For 10 crystals with the Heusler structure, the Fermi velocity and mean nearest-neighbour distance have been calculated with LDA, using SIESTA. The results are collected in the table below.

| crystal | mean Fermi velocity (×10⁵ m/s) | mean nearest-neighbour distance (Å) |
|---|---|---|
| AlGaRu2 | 5.16 | 2.57 |
| FeOs2Sn | 2.77 | 2.67 |
| Mn2WSn | 2.90 | 2.59 |
| LiCu2Ge | 11.17 | 2.49 |
| InAuPd2 | 9.34 | 2.75 |
| TiTaRu2 | 3.62 | 2.66 |
| LiNi2Si | 5.43 | 2.35 |
| Co2NiSn | 1.96 | 2.51 |
| ZrInNi2 | 3.39 | 2.67 |
| LiGa2Pt | 11.00 | 2.62 |

The largest mean nearest-neighbour distance in the table belongs to InAuPd2 (2.75 Å), the smallest to LiNi2Si (2.35 Å). The data do not show any evident connection between the Fermi velocity and the mean nearest-neighbour distance.